Here you find calculated surface energy and mean nearest-neighbour distance for 7 films with (11-20) faces that contain fluorine. The method is PET-MAD-S 1.6+D3(BJ), and the program is UPET 0.3.1.

| crystal | crystal structure | film | surface energy (J/m²) | mean nearest-neighbour distance (Å) |
|---|---|---|---|---|
| CsLaNF(11-20) | R3m | 7.7 Å | 0.763 | 2.465 |
| KAsF6(11-20) | R-3 | 11.1 Å | 0.209 | 1.870 |
| SrPbF4(11-20) | R-3m | 8.4 Å | 0.560 | 2.386 |
| Sr2CaF6(11-20) | P-3m1 | 7.9 Å | 0.742 | 2.354 |
| RbLaF4(11-20) | R-3m | 4.2 Å | 0.517 | 2.369 |
| BaCaF4(11-20) | R-3m | 10.3 Å | 0.550 | 2.364 |
| CsRbSnF6(11-20) | P3m1 | 6.2 Å | 0.419 | 2.154 |

KAsF6(11-20) has the smallest mean nearest-neighbour distance of all entries. CsLaNF(11-20) has the largest mean nearest-neighbour distance. Compare the mean nearest-neighbour distance and surface energy columns. Mostly, where the mean nearest-neighbour distance is larger, the surface energy is higher too. The trend is not strict. For RbLaF4(11-20) the mean nearest-neighbour distance is 2.369 Å, for Sr2CaF6(11-20) it is 2.354 Å. So RbLaF4(11-20) has the larger mean nearest-neighbour distance. But the surface energy of RbLaF4(11-20) (0.517 J/m²) is lower than that of Sr2CaF6(11-20) (0.742 J/m²). Similar mean nearest-neighbour distance does not mean similar surface energy. Sr2CaF6(11-20) has 2.354 Å and RbLaF4(11-20) has 2.369 Å. But the surface energy is 0.742 J/m² for Sr2CaF6(11-20) and 0.517 J/m² for RbLaF4(11-20).